Films with (11-20) faces and their electron affinity, ionisation energy and band gap

We calculate the electron affinity, ionisation energy and band gap of 6 films with (11-20) faces with optB86b-vdW in VASP, and the following table reports the results. The crystal structures used here come from an earlier relaxation with r2SCAN.

```
crystal	crystal structure	film	electron affinity (eV)	ionisation energy (eV)	band gap (eV)
CaGaGeH(11-20)	P3m1	6.2 Å	3.89	4.2	0.33
SiGeSn(11-20)	P3m1	8.3 Å, H-capped	3.62	4.6	1.00
GeSn2Te2Se(11-20)	P3m1	8.5 Å	4.14	4.9	0.74
Pb3Se2S(11-20)	P-3m1	4.3 Å	3.37	4.9	1.51
InB3Sb2P2(11-20)	R3m	9.3 Å	4.51	4.9	0.38
InBP2(11-20)	P3m1	7.2 Å	4.35	5.0	0.66
```

For the electron affinity, InB3Sb2P2(11-20) marks the upper end of the table at 4.51 eV, and Pb3Se2S(11-20) marks the lower end at 3.37 eV. On the whole, the band gap falls as the electron affinity rises, although the trend admits exceptions. InBP2(11-20) and CaGaGeH(11-20) depart from the trend. With an electron affinity of 4.35 eV, InBP2(11-20) exceeds CaGaGeH(11-20) (3.89 eV), yet the band gap of InBP2(11-20), 0.66 eV, is larger than that of CaGaGeH(11-20), 0.33 eV.